**Outward shift of the neighbours, defect formation energy and gap between filled and empty levels for a set of point defects in crystals that contain oxygen**

The table lists the outward shift of the neighbours, defect formation energy and gap between filled and empty levels of 11 point defects in crystals that contain oxygen, calculated with PBEsol in VASP 6.6.1.

| crystal | crystal structure | defect | mean outward shift of neighbours (Å) | defect formation energy (eV) | gap between filled and empty levels (eV) |
|---|---|---|---|---|---|
| Na2Sb4O11 | R-3c | Na vacancy, cell of 33 atoms | 0.052 | 5.20 | 0.00 |
| LiInO2 | I4_1/amd | Li-on-In antisite, +1.2% biaxial strain in the (001) plane, cell of 32 atoms | −0.001 | 3.13 | 0.00 |
| NaLiTa2O6 | R3 | Na vacancy, cell of 39 atoms | 0.023 | 5.10 | 0.00 |
| YAgO2 | P6_3/mmc | Y vacancy, cell of 31 atoms | 0.260 | 12.83 | 0.00 |
| LiAuO | Cmme | Li vacancy, cell of 23 atoms | 0.040 | 3.22 | 0.00 |
| TiO2 | I4_1/amd | Ti vacancy, +2.4% biaxial strain in the (001) plane, cell of 23 atoms | −0.036 | 14.82 | 0.05 |
| TiMnO3 | R3c | Mn vacancy, cell of 39 atoms | 0.142 | 0.93 | 0.14 |
| WMoO6 | P4mm | W-on-Mo antisite, cell of 32 atoms | 0.011 | −0.79 | 0.24 |
| MgZn2CdO4 | P3m1 | Mg-on-Zn antisite (site 2 of 2), cell of 32 atoms | −0.001 | −2.49 | 0.51 |
| BaSrZrHfO6 | P4/mmm | Hf-on-Zr antisite, cell of 40 atoms | −0.013 | −0.52 | 3.33 |
| Mg3ZnO4 | R-3m | Mg-on-Zn antisite, cell of 32 atoms | −0.023 | −2.92 | 3.48 |

Crystals with a higher defect formation energy tend to have a smaller gap between filled and empty levels. For the Ti vacancy in TiO2 and the Li-on-In antisite in LiInO2 the trend does not hold: the Ti vacancy in TiO2 has the higher defect formation energy (14.82 eV, 3.13 eV for the Li-on-In antisite in LiInO2), and its gap between filled and empty levels of 0.05 eV is larger than the 0.00 eV of the Li-on-In antisite in LiInO2.

The defects considered carry no charge, and the elemental phases serve as the source and sink of exchanged atoms.